This entry collects degree of spin polarisation near the Fermi level, density of states near the Fermi level and maximum atomic spin moment of 7 crystals that contain palladium. We calculated everything with LDA, using Quantum ESPRESSO 7.5. All geometries had been relaxed with PBEsol before this step. The column for mean atomic mass is just taken from the formula, no calculation involved.

| crystal | structure | mean atomic mass (u) | degree of spin polarisation (%) | DOS within 0.2 eV of the Fermi level (states/eV per atom) | max. spin moment of an atom (μB) |
|---|---|---|---|---|---|
| FePdB2 | Imma | 45.97 | 47 | 0.56 | 0.752 |
| Mn3Pd3AsP2 | P-6 | 68.99 | 26 | 0.82 | 3.014 |
| Mn2Ni4AuPd | Pmmm | 81.00 | 9 | 0.94 | 3.316 |
| Fe2CoPd | P4/mmm | 69.26 | 62 | 1.00 | 2.697 |
| Fe6NiPd | P4/mmm | 62.52 | 60 | 1.04 | 2.661 |
| FeNiPdPt | P2/m | 104.01 | 60 | 1.10 | 2.965 |
| FeNi2Pd | R3m | 69.91 | 67 | 1.22 | 2.654 |

There is a general tendency for a higher degree of spin polarisation near the Fermi level to come with a higher density of states near the Fermi level. Compare FePdB2 with Mn2Ni4AuPd: degree of spin polarisation near the Fermi level is 47 % and 9 %, density of states near the Fermi level is 0.56 states/eV per atom and 0.94 states/eV per atom. So FePdB2 has the higher degree of spin polarisation near the Fermi level but the lower density of states near the Fermi level. FeNi2Pd comes out with the highest degree of spin polarisation near the Fermi level, 67 %. The lowest degree of spin polarisation near the Fermi level belongs to Mn2Ni4AuPd, at 9 %.